### Density, shear modulus and entropy at 298 K for a set of crystals of space group P4/mmm that contain phosphorus

This table gives the density, shear modulus and entropy at 298 K of 12 crystals of space group P4/mmm that contain phosphorus. The figures were calculated, using PBEsol within VASP.

```json
[
  {"crystal": "Y2PS", "density (g/cm³)": 4.73, "shear modulus (GPa)": 66, "entropy at 298 K (J/(K·mol of atoms))": 28},
  {"crystal": "La2PTe", "density (g/cm³)": 6.10, "shear modulus (GPa)": 38, "entropy at 298 K (J/(K·mol of atoms))": 39},
  {"crystal": "InPt5P", "density (g/cm³)": 17.12, "shear modulus (GPa)": 69, "entropy at 298 K (J/(K·mol of atoms))": 38},
  {"crystal": "Y2AsP", "density (g/cm³)": 5.15, "shear modulus (GPa)": 59, "entropy at 298 K (J/(K·mol of atoms))": 31},
  {"crystal": "La2AsP", "density (g/cm³)": 5.77, "shear modulus (GPa)": 44, "entropy at 298 K (J/(K·mol of atoms))": 36},
  {"crystal": "LaScP2", "density (g/cm³)": 4.49, "shear modulus (GPa)": 51, "entropy at 298 K (J/(K·mol of atoms))": 31},
  {"crystal": "La2PS", "density (g/cm³)": 5.54, "shear modulus (GPa)": 48, "entropy at 298 K (J/(K·mol of atoms))": 33},
  {"crystal": "Sc2SbP", "density (g/cm³)": 4.70, "shear modulus (GPa)": 47, "entropy at 298 K (J/(K·mol of atoms))": 31},
  {"crystal": "La2SbP", "density (g/cm³)": 5.91, "shear modulus (GPa)": 37, "entropy at 298 K (J/(K·mol of atoms))": 39},
  {"crystal": "La2PSe", "density (g/cm³)": 5.98, "shear modulus (GPa)": 44, "entropy at 298 K (J/(K·mol of atoms))": 36},
  {"crystal": "Y2SbP", "density (g/cm³)": 5.40, "shear modulus (GPa)": 47, "entropy at 298 K (J/(K·mol of atoms))": 35},
  {"crystal": "Sc2AsP", "density (g/cm³)": 4.28, "shear modulus (GPa)": 61, "entropy at 298 K (J/(K·mol of atoms))": 26}
]
```

The density and the entropy at 298 K tend to rise together: a higher density mostly goes with a higher entropy at 298 K. One case running against this is Y2PS, whose density (4.73 g/cm³) exceeds that of LaScP2 (4.49 g/cm³) while its entropy at 298 K (28 J/(K·mol of atoms)) is lower than that of LaScP2 (31 J/(K·mol of atoms)).